Results for crystals that contain titanium: minimum direct gap and effective electron mass

The table below lists the minimum direct gap and effective electron mass of 12 crystals that contain titanium, calculated with WC in SIESTA. Structural relaxation was carried out separately, using r2SCAN, before the properties were calculated. The mean atomic mass in the table is not a calculated result but follows directly from the chemical formula.

| crystal | structure | minimum direct gap (eV) | electron mass (mₑ) | mean atomic mass (u) |
|---|---|---|---|---|
| Sr3HfTiO7 | I4mm | 2.11 | 0.647 | 50 |
| BaSrTi2O6 | P4/mmm | 2.00 | 0.547 | 42 |
| Ba3HfTi2O9 | Pmm2 | 2.49 | 0.730 | 55 |
| HfTi3O8 | C222 | 2.22 | 0.637 | 38 |
| Ba2SrTi3O9 | Pm | 2.37 | 0.664 | 43 |
| Ba2ZrTiO6 | Pmm2 | 2.68 | 0.702 | 51 |
| SrTiAl2O6 | P4/mmm | 0.89 | 0.868 | 29 |
| Sr2HfTiO6 | Amm2 | 2.86 | 1.739 | 50 |
| TiO2 | P6_222 | 3.44 | 1.129 | 27 |
| BaCaTi2O6 | P4/mmm | 2.03 | 0.549 | 37 |
| Sr2ZrTiO6 | Pmm2 | 2.79 | 1.789 | 41 |
| PbTiO3 | Amm2 | 2.36 | 0.836 | 61 |

There is a broad tendency for a larger minimum direct gap to go with a larger effective electron mass. HfTi3O8 and SrTiAl2O6 go against this tendency. HfTi3O8 has the larger minimum direct gap (2.22 eV against 0.89 eV), yet its effective electron mass is smaller (0.637 mₑ against 0.868 mₑ). The minimum direct gap ranges from 0.89 eV for SrTiAl2O6 to 3.44 eV for TiO2.